**A table of defect formation energy and gap between filled and empty levels for point defects in crystals that contain magnesium**

The table below lists the defect formation energy and gap between filled and empty levels of 10 point defects in crystals that contain magnesium, all calculated with PBE in VASP.

\begin{tabular}{lrrrr}
\hline
crystal & crystal structure & defect & defect formation energy (eV) & gap between filled and empty levels (eV) \\
\hline
MgZn4CdO6 & Cm & Zn vacancy (site 1 of 4), cell of 35 atoms & 5.2 & 0.00 \\
MgO & Pm-3n & H interstitial, cell of 25 atoms & 2.2 & 0.00 \\
MgZnSe2 & R-3m & Zn vacancy, cell of 27 atoms & 2.0 & 0.00 \\
KMgAs & P4/nmm & As vacancy, cell of 23 atoms & 3.6 & 0.00 \\
MgAl2O4 & spinel & Mg vacancy, cell of 27 atoms & 8.5 & 0.00 \\
MgZnCdO3 & P3m1 & Zn vacancy, cell of 23 atoms & 5.2 & 0.05 \\
MgSiN2 & Pna2\_1 & N vacancy (site 1 of 2), cell of 31 atoms & 5.3 & 0.46 \\
MgZn3O4 & Pmm2 & Zn-on-Mg antisite, cell of 32 atoms & 2.4 & 1.04 \\
Mg3PN & Pnma & P-on-N antisite, cell of 40 atoms & 2.6 & 1.33 \\
MgZnO2 & R-3m & O vacancy, cell of 27 atoms & 4.9 & 2.35 \\
\hline
\end{tabular}

No clear relation between defect formation energy and gap between filled and empty levels appears in this table. The defects are neutral, and their energies are for atoms exchanged with the pure elements.